**Debye temperature, elastic constant C13, elastic constant C33 and density of crystals of two elements**

The table lists Debye temperature, elastic constant C13, elastic constant C33 and density for 13 crystals of two elements. All values were calculated at the SevenNet-l3i5 level with SevenNet.

```
crystal            elastic Debye temperature (K)  C13 (GPa)  C33 (GPa)  density (g/cm³)
ZrO2 (P4_2/nmc)                           401.80      48.95        230            5.807
Si3Ge7 (R3m)                              328.60      45.52        118            4.351
TiO2 (P6_222)                             243.54      59.89         95            2.187
Ti3Ni2 (P-3m1)                            279.83      80.87        119            5.552
SnO2 (P3_221)                             155.42       8.98         39            4.631
Al5Ru (I4/mcm)                            356.68      74.95        208            3.890
Th5Sb3 (P6_3/mcm)                         153.61      41.01        108           10.600
Mg2Pt (P6_222)                            212.26      57.12        118            7.051
CuCl (wurtzite)                           191.49      41.04         71            4.175
Th5Sn3 (P6_3/mcm)                         141.87      43.63         94           10.122
MgTe (wurtzite)                           177.06      22.68         49            3.652
Ta2C (CdI2 type)                          352.59     198.64        452           14.748
IrRu5 (R32)                               361.55     248.88        492           13.749
```

Debye temperature: maximum 401.80 K for ZrO2, minimum 141.87 K for Th5Sn3. Crystals with a higher Debye temperature tend to have a higher elastic constant C33. CuCl and Th5Sb3 do not follow this tendency. The Debye temperature of CuCl is higher (191.49 K vs. 153.61 K), yet its elastic constant C33 is lower than that of Th5Sb3 (71 GPa vs. 108 GPa).